## Survey of density, volume per atom and formation energy in crystals that contain tantalum

Using the unnamed code with r2SCAN+D3(BJ), we computed the density, volume per atom and formation energy for a set of 14 crystals that contain tantalum, listed in the table that follows. The mean atomic mass in the table is not a calculated result but follows directly from each formula.

```
crystal           density (g/cm³)  volume per atom (Å³)  mean atomic mass (u)  formation energy (eV/atom)
TaBO4 (I4_1/amd)              8.0                 8.794                    43                     -2.9552
TaNb3S8 (P-3m1)               5.1                19.369                    60                     -1.2601
LiTaO3 (R-3)                  7.1                10.986                    47                     -2.9127
TaTe2 (Pnma)                  9.1                26.584                   145                     -0.4014
TiTa (Cmmm)                  11.0                17.227                   114                      0.0759
TaNbMo2S8 (Pm)                5.4                18.512                    60                     -1.1672
TaAl5 (R32)                   5.6                15.694                    53                     -0.2125
Ta2S5 (C2/c)                  5.9                21.033                    75                     -1.0033
HfTaNbC3 (Imm2)              11.8                11.450                    81                     -0.8938
HfTaSe4 (P-6m2)               8.0                23.281                   113                     -1.1194
TaVO5 (P-1)                   6.8                10.946                    45                     -2.7408
Ti3TaSi4 (Pmmm)               6.3                14.438                    55                     -0.5068
TiTaSi3Ge (C2)                7.4                14.368                    64                     -0.4863
HfTaTe2Se2 (Cm)               8.2                26.148                   129                     -0.8927
```

At the top of the range, the volume per atom of TaTe2 is largest, at 26.584 Å³. At the bottom sits TaBO4, with 8.794 Å³. As a rule, though not without exceptions, a crystal with a larger volume per atom in this table also has a higher mean atomic mass. Compare TaNb3S8 with HfTaNbC3: the volume per atom is larger for TaNb3S8 (19.369 Å³ against 11.450 Å³), while the mean atomic mass is lower (60 u against 81 u). The mean volume per atom is 10.242 Å³ among the 3 crystals that contain oxygen and 18.919 Å³ among the rest.